Listed below are 8 crystals of space group Pm with their minimum direct gaps. These are calculated values, obtained with PBE0@PBE in GPAW 26.7.0. The structures were not relaxed in these calculations but had been relaxed with r2SCAN before. Unlike the other columns, the mean atomic mass is taken from the formula rather than from the calculations.

| crystal | minimum direct gap (eV) | mean atomic mass (u) |
|---|---|---|
| MgZnCd2Te4 | 2.46 | 103 |
| In3BN4 | 1.67 | 51 |
| Al3InAs4 | 2.59 | 62 |
| Bi5Sb3Te12 | 1.73 | 147 |
| AlGa2InAs4 | 1.61 | 73 |
| Ga3In2B3N8 | 2.22 | 36 |
| AlIn3N4 | 1.98 | 53 |
| Si11Ge5 | 1.76 | 42 |

Of the crystals in the table, Al3InAs4 has the largest minimum direct gap, at 2.59 eV, and AlGa2InAs4 has the smallest minimum direct gap, at 1.61 eV. In this table, the minimum direct gap and the mean atomic mass do not appear to be related in any clear way.